### Results for crystals of space group C2/m: band gaps

Using GPAW 26.7.0, the band gaps of 9 crystals of space group C2/m were calculated with PBE0@PBE. The results are tabulated below. Before these calculations, the structures were relaxed with PBE. The mean atomic mass is derived from the chemical formula rather than from the calculations.

| crystal | mean atomic mass (u) | band gap (eV) |
|---|---|---|
| YAlO3 | 33 | 6.5 |
| Na2ZnSnO4 | 37 | 4.0 |
| YTaO4 | 56 | 6.3 |
| Li2AgBr3 | 60 | 4.7 |
| Ba2LaNbO6 | 60 | 5.7 |
| Hf2In2O7 | 64 | 4.9 |
| Ba2LaNbS6 | 70 | 2.5 |
| LiAg3Br4 | 81 | 3.3 |
| Ba2LaNbSe6 | 98 | 2.1 |

The largest band gap in the table is found for YAlO3 (6.5 eV), the smallest for Ba2LaNbSe6 (2.1 eV). Crystals with a larger band gap mostly have a lower mean atomic mass. An exception is seen for Ba2LaNbO6 and Na2ZnSnO4: Ba2LaNbO6 has the larger band gap of the two (5.7 eV against 4.0 eV), yet its mean atomic mass is higher (60 u against 37 u). Whether all of these crystals can be made is not shown by calculations of this kind, and some exist only on paper.